Densities for a set of crystals of space group P-62m

The table lists the densities of 13 crystals of space group P-62m, calculated with PBE in VASP. The mean atomic mass is not a result of the calculations. It follows directly from the chemical formula.

| crystal | density (g/cm³) | mean atomic mass (u) |
|---|---|---|
| ScAl2N3 | 2.4 | 23.5 |
| Si5N | 3.1 | 25.7 |
| Mg2ZnO3 | 4.5 | 27.0 |
| Mg7Se | 2.2 | 31.1 |
| HfC5 | 6.9 | 39.8 |
| Nb3B5 | 6.8 | 41.6 |
| TaO5 | 5.7 | 43.5 |
| HfF5 | 7.6 | 45.6 |
| Co2Si | 7.2 | 48.7 |
| La2O3 | 4.7 | 65.2 |
| Ta2NbN3 | 11.9 | 82.8 |
| Bi3S5 | 7.0 | 98.4 |
| In | 6.8 | 114.8 |

Of the crystals in the table, Ta2NbN3 has the highest density (11.9 g/cm³) and Mg7Se has the lowest density (2.2 g/cm³). The mean atomic mass mostly follows the density: crystals with a higher density generally show a higher mean atomic mass.

Not every pair follows the tendency. HfF5 has the higher density (7.6 g/cm³, compared with 6.8 g/cm³ for In), yet its mean atomic mass is lower (45.6 u, compared with 114.8 u). With a volume per atom of 28.0 Å³, the atoms of In are spread more widely than those of HfF5 at 9.9 Å³. This is why In is the less dense of the two even though its atoms are heavier. The tendency is broken once more by HfC5 and La2O3. For HfC5 we find a density of 6.9 g/cm³, and for La2O3 one of 4.7 g/cm³, so HfC5 has the higher density. Its mean atomic mass, however, is 39.8 u and therefore lower than the 65.2 u found for La2O3. Although the atoms of La2O3 are heavier, La2O3 is the less dense of the two, because its atoms take up more room: 23.0 Å³ per atom against 9.6 Å³ for HfC5. Although HfC5 and In are nearly equal in density, 6.9 g/cm³ against 6.8 g/cm³, they differ clearly in mean atomic mass, 39.8 u against 114.8 u.